For 15 crystals of space group Fm-3m, the density and volume per atom were calculated with PBE using VASP 6.6.1. The results are given in the table below. The mean atomic mass in the table was obtained from the chemical formula and was not a result of the calculations.

<table>
<tr><th>crystal</th><th>mean atomic mass (u)</th><th>density (g/cm³)</th><th>volume per atom (Å³)</th></tr>
<tr><td>Na6Hf</td><td>45.20</td><td>2.1</td><td>35.7</td></tr>
<tr><td>SeBr2Cl6</td><td>50.16</td><td>2.9</td><td>28.4</td></tr>
<tr><td>Sc3Ge</td><td>51.87</td><td>4.2</td><td>20.6</td></tr>
<tr><td>Ag3F</td><td>85.65</td><td>8.6</td><td>16.5</td></tr>
<tr><td>Mg3Be</td><td>20.48</td><td>1.8</td><td>18.6</td></tr>
<tr><td>OsSi3</td><td>68.62</td><td>8.3</td><td>13.7</td></tr>
<tr><td>Zr11Os4</td><td>117.63</td><td>9.5</td><td>20.5</td></tr>
<tr><td>Tl2B6Te</td><td>66.80</td><td>6.9</td><td>16.0</td></tr>
<tr><td>CuMo3</td><td>87.85</td><td>9.7</td><td>15.0</td></tr>
<tr><td>K</td><td>39.10</td><td>0.7</td><td>88.2</td></tr>
<tr><td>BiP6</td><td>56.40</td><td>3.3</td><td>28.4</td></tr>
<tr><td>Al7Sn</td><td>38.45</td><td>3.5</td><td>18.1</td></tr>
<tr><td>Li3Dy</td><td>45.83</td><td>3.3</td><td>22.9</td></tr>
<tr><td>Cu3O</td><td>51.66</td><td>7.7</td><td>11.2</td></tr>
<tr><td>Ge3P4</td><td>48.83</td><td>3.1</td><td>25.8</td></tr>
</table>

On the whole, the density and the volume per atom moved in opposite directions: crystals whose density was higher mostly had a smaller volume per atom. The trend was broken by BiP6 and Mg3Be: although the density was higher for BiP6 (3.3 g/cm³) than for Mg3Be (1.8 g/cm³), the volume per atom of BiP6 was larger, at 28.4 Å³ against 18.6 Å³. Although BiP6 has the larger volume per atom, it is the denser of the two because its atoms are heavier on average, with a mean atomic mass of 56.40 u against 20.48 u for Mg3Be. The largest volume per atom in the set belonged to K, at 88.2 Å³, while Cu3O had the smallest volume per atom, at 11.2 Å³.